We calculate the volume per atom and density of 10 crystals of two elements with PET-MAD-S 1.6, running UPET, and collect the results in this table. The calculations do not produce the mean atomic mass. We compute it from the formula.

```
crystal	volume per atom (Å³)	density (g/cm³)	mean atomic mass (u)
NbW7 (P2/m)	16.2	17.69	172.5
RhIr (P4/mmm)	14.0	17.53	147.6
TaAl (Cmmm)	16.4	10.51	104.0
Ru5Mo (P-6m2)	13.9	12.00	100.2
GaPd (CsCl type)	14.5	10.11	88.1
Ag2S (P4_32_12)	20.3	6.75	82.6
Cu2Se (Pn-3m)	23.2	4.92	68.7
NbP (rock salt)	16.3	6.29	61.9
Co3S4 (Fd-3m)	14.1	5.14	43.6
Si7C (Pm)	17.3	2.50	26.1
```

In most cases, a crystal whose density is higher also has a higher mean atomic mass. Ru5Mo breaks the pattern relative to TaAl. Its density is higher (12.00 g/cm³ against 10.51 g/cm³), while its mean atomic mass is lower (100.2 u against 104.0 u).

More room per atom explains why TaAl falls below Ru5Mo in density even with heavier atoms: the volume per atom is 16.4 Å³ for TaAl and 13.9 Å³ for Ru5Mo. The table's highest density belongs to NbW7 (17.69 g/cm³), its lowest to Si7C (2.50 g/cm³).